### Density of states near the Fermi level and degree of spin polarisation near the Fermi level of crystals of space group I4/mmm

Listed below are the density of states near the Fermi level and degree of spin polarisation near the Fermi level of 7 crystals of space group I4/mmm. The values were calculated with VASP at the r2SCAN level.

```
crystal	DOS within 0.2 eV of the Fermi level (states/eV per atom)	degree of spin polarisation (%)
Ti2Cu3	0.538	18
TiGa5Fe2	0.387	9
Zn2Ni5Cu	0.773	55
SrCo2As2	0.515	21
SrMnPb2	0.451	28
Zr4CrC2N3	0.239	6
In2CoF4	0.690	100
```

Among the crystals listed, Zn2Ni5Cu exhibits the highest density of states near the Fermi level, at 0.773 states/eV per atom, while Zr4CrC2N3 exhibits the lowest, at 0.239 states/eV per atom. Crystals with a higher degree of spin polarisation near the Fermi level tend to show a higher density of states near the Fermi level as well. An exception is provided by SrMnPb2 and Ti2Cu3: SrMnPb2 has the higher degree of spin polarisation near the Fermi level (28 % against 18 %), yet its density of states near the Fermi level is lower (0.451 states/eV per atom against 0.538 states/eV per atom).